## Table: minimum direct gap, density and mean nearest-neighbour distance for crystals that contain silicon

For this entry we calculated the minimum direct gap, density and mean nearest-neighbour distance of 9 crystals that contain silicon, using r2SCAN-L as implemented in VASP. The mean atomic mass is not a calculated result. It follows directly from the formula.

| crystal | structure | minimum direct gap (eV) | density (g/cm³) | mean nearest-neighbour distance (Å) | mean atomic mass (u) |
|---|---|---|---|---|---|
| Si3GeO8 | Cmmm | 4.25 | 4.8 | 1.7799 | 23.74 |
| Si3SnO8 | Cmmm | 3.76 | 5.2 | 1.8074 | 27.58 |
| Cu2SiS3 | Cmc2_1 | 1.63 | 4.0 | 2.1713 | 41.89 |
| Lu2Si2O7 | C2/m | 4.91 | 6.2 | 1.7345 | 47.10 |
| Hf2SiGeO8 | I-4m2 | 5.10 | 7.3 | 1.7587 | 48.81 |
| Ga2SiS | I-42d | 1.60 | 3.8 | 2.3932 | 49.90 |
| SiGe | P-3m1 | 0.91 | 3.9 | 2.3826 | 50.36 |
| Zr2HfSiC4 | P3m1 | 1.41 | 6.1 | 2.0613 | 54.63 |
| SiSe2 | C222_1 | 2.09 | 3.6 | 2.2894 | 62.01 |

The highest density belongs to Hf2SiGeO8, with 7.3 g/cm³, and the lowest density to SiSe2, with 3.6 g/cm³. The mean nearest-neighbour distance and the density mostly move in opposite directions here, with a few crystals out of step. Take Zr2HfSiC4 (mean nearest-neighbour distance 2.0613 Å, density 6.1 g/cm³) and Si3GeO8 (mean nearest-neighbour distance 1.7799 Å, density 4.8 g/cm³). The first has the larger mean nearest-neighbour distance, but its density is higher, which goes against the trend. The mean nearest-neighbour distance barely differs between Si3GeO8 (1.7799 Å) and Hf2SiGeO8 (1.7587 Å). The density does: 4.8 g/cm³ against 7.3 g/cm³. The 4 crystals that contain oxygen have a mean density of 5.9 g/cm³. The others average 4.3 g/cm³.